For 17 films with (10-10) faces, the electron affinity, band gap and ionisation energy were calculated with PBEsol using GPAW 26.7.0 and are given below.

| crystal | crystal structure | film | electron affinity (eV) | band gap (eV) | ionisation energy (eV) |
|---|---|---|---|---|---|
| C(10-10) | P6_3/mmc | 8.7 Å, H-capped | 0.8 | 2.18 | 3.03 |
| Cs2ScCoBr6(10-10) | P-3m1 | 6.6 Å | 2.3 | 0.90 | 3.23 |
| SiGe(10-10) | wurtzite | 10.2 Å, H-capped | 3.6 | 0.74 | 4.38 |
| Si(10-10) | P6_3/mmc | 13.3 Å, H-capped | 3.9 | 0.57 | 4.46 |
| SiGe5C6(10-10) | P31m | 9.5 Å | 4.2 | 0.36 | 4.59 |
| ZnS(10-10) | P6_3mc | 4.4 Å | 4.2 | 0.75 | 4.93 |
| Sn3Se2S(10-10) | P-3m1 | 7.2 Å | 4.4 | 0.63 | 4.98 |
| Cd3TeSe2(10-10) | – | 11 Å, Te at the surface | 4.4 | 0.74 | 5.10 |
| InP(10-10) | wurtzite | 7.2 Å | 4.0 | 1.18 | 5.19 |
| AlGa3In2As6(10-10) | P31m | 6.1 Å | 4.4 | 0.77 | 5.21 |
| Zn3Se2O(10-10) | – | 10 Å, O at the surface | 4.5 | 0.97 | 5.45 |
| MgO(10-10) | wurtzite | 17.2 Å | 2.6 | 2.92 | 5.48 |
| AlAs(10-10) | wurtzite | 3.5 Å | 3.2 | 2.41 | 5.64 |
| ZnSe(10-10) | – | 10 Å, Se at the surface | 4.0 | 1.70 | 5.65 |
| CdSe(10-10) | wurtzite | 7.4 Å | 4.4 | 1.31 | 5.69 |
| CsCdBr3(10-10) | P6_3/mmc | 19.8 Å | 2.8 | 2.96 | 5.73 |
| BaCl2(10-10) | – | 14 Å, Cl at the surface | 2.3 | 4.59 | 6.86 |

A larger band gap is in general accompanied by a higher ionisation energy. The tendency is not followed by C(10-10) and Cd3TeSe2(10-10). Although the band gap of C(10-10) is larger (2.18 eV against 0.74 eV), its ionisation energy is lower than that of Cd3TeSe2(10-10) (3.03 eV against 5.10 eV).